## Table: volume per atom and band gap of crystals that contain fluorine

Below are volume per atom and band gap of 8 crystals that contain fluorine. All values come from PBEsol+U calculations run in VASP 6.6.1.

<table>
<tr><th>crystal</th><th>structure</th><th>volume per atom (Å³)</th><th>band gap (eV)</th></tr>
<tr><td>NiPtF6</td><td>R-3</td><td>11.858</td><td>2.20</td></tr>
<tr><td>ZnCd2Br4F2</td><td>Immm</td><td>26.809</td><td>1.81</td></tr>
<tr><td>ZnCd2Br4F2</td><td>I4/mmm</td><td>29.265</td><td>1.72</td></tr>
<tr><td>ZnPtF6</td><td>R-3</td><td>11.923</td><td>2.11</td></tr>
<tr><td>ZnCoF4</td><td>Cmmm</td><td>11.213</td><td>3.02</td></tr>
<tr><td>ZnCd2Br4F2</td><td>Pmmm</td><td>28.161</td><td>1.63</td></tr>
<tr><td>CoPtF6</td><td>R-3</td><td>12.300</td><td>2.10</td></tr>
<tr><td>CdCoF4</td><td>Cmmm</td><td>13.339</td><td>1.96</td></tr>
</table>

ZnCd2Br4F2 (I4/mmm) has the largest volume per atom (29.265 Å³), ZnCoF4 the smallest (11.213 Å³). Crystals with a larger band gap mostly have a smaller volume per atom.

The comparison between ZnCd2Br4F2 (I4/mmm) and ZnCd2Br4F2 (Pmmm) breaks the pattern. The band gap is 1.72 eV for ZnCd2Br4F2 (I4/mmm) and 1.63 eV for ZnCd2Br4F2 (Pmmm), but the volume per atom of ZnCd2Br4F2 (I4/mmm), 29.265 Å³, is larger than the 28.161 Å³ found for ZnCd2Br4F2 (Pmmm). Crystals that contain bromine, 3 in all, show a mean volume per atom of 28.078 Å³. For the others the mean is 12.127 Å³.